Calculated mean nearest-neighbour distance, formation energy and density of crystals that contain zinc

Calculations with MACE-MPA-0 in MACE 0.3.16 were carried out for 14 crystals that contain zinc. The table gives the resulting mean nearest-neighbour distance, formation energy and density. The mean atomic mass is derived from the formula alone and does not come from the calculations.

```
crystal	structure	mean nearest-neighbour distance (Å)	formation energy (eV/atom)	density (g/cm³)	mean atomic mass (u)
Zn4SiS6	Cc	2.260	-0.7123	3.572	44
Mg2Zn3CdO6	P31m	2.005	-1.8933	4.837	38
MgZn4CdO6	C2	2.015	-1.6855	5.249	41
Mg4ZnSe5	C2/m	2.723	-1.0747	4.508	56
Zn4PbSe5	I4/mmm	2.621	-0.3667	6.577	86
Mg2ZnCdSe4	P4mm	2.713	-0.8293	5.272	68
TaZn2	Cmmm	2.756	-0.0093	11.116	104
ZrZnNi4	F-43m	2.529	-0.4090	8.278	65
LaCeZn17	R3m	2.657	-0.2474	7.308	73
Mg2ZnO3	C2/m	2.128	-2.3684	4.565	27
ScZnGaC2	P-4m2	2.238	0.4063	4.832	41
ZnAlInO4	R3m	1.971	-2.1827	5.529	39
Lu6ZnInC2	P4/mmm	2.573	-0.4718	9.634	125
Zn2SiH2O5	Imm2	1.477	-1.8892	3.336	24
```

In most cases, a crystal with a higher mean atomic mass also has a larger mean nearest-neighbour distance. Comparing Lu6ZnInC2 with Mg4ZnSe5 gives a counterexample. The mean atomic mass is higher for Lu6ZnInC2 (125 u against 56 u), while the mean nearest-neighbour distance is smaller (2.573 Å against 2.723 Å). Another exception concerns Zn4PbSe5 and Mg2ZnCdSe4. Of the two, Zn4PbSe5 has the higher mean atomic mass, 86 u as opposed to 68 u. Its mean nearest-neighbour distance, however, is smaller than that of Mg2ZnCdSe4, at 2.621 Å against 2.713 Å. Whether each of these crystals can be made is not settled by such calculations, and several exist only on paper.